Here I have collected mean nearest-neighbour distance and work function for 8 films that contain silicon. All values were calculated with PBEsol, using VASP 6.6.1.

```
crystal          crystal structure                     film  mean nearest-neighbour distance (Å)  work function (eV)
CoNiSiGe(010)               Pmc2_1                   11.6 Å                                2.264               4.376
BeCo2Si(110)               Heusler                    9.4 Å                                2.266               5.194
TiNiSi4(11-20)                R-3m                    5.5 Å                                2.324               4.687
CoNi2Si6(001)                 Immm                   11.3 Å                                2.294               4.908
VSiC2(11-20)                   R3m                    6.2 Å                                1.844               4.576
NiPt5Si3(010)                 Amm2                    5.6 Å                                2.346               5.266
Zr2HfTiSi4(100)                  –   7 Å, Hf at the surface                                2.507               3.642
WMo2Si6(001)                     –  10 Å, Mo at the surface                                2.552               4.845
```

In this table I see no clear relation between mean nearest-neighbour distance and work function. Of all entries, NiPt5Si3(010) shows the largest work function (5.266 eV) and Zr2HfTiSi4(100) the smallest (3.642 eV).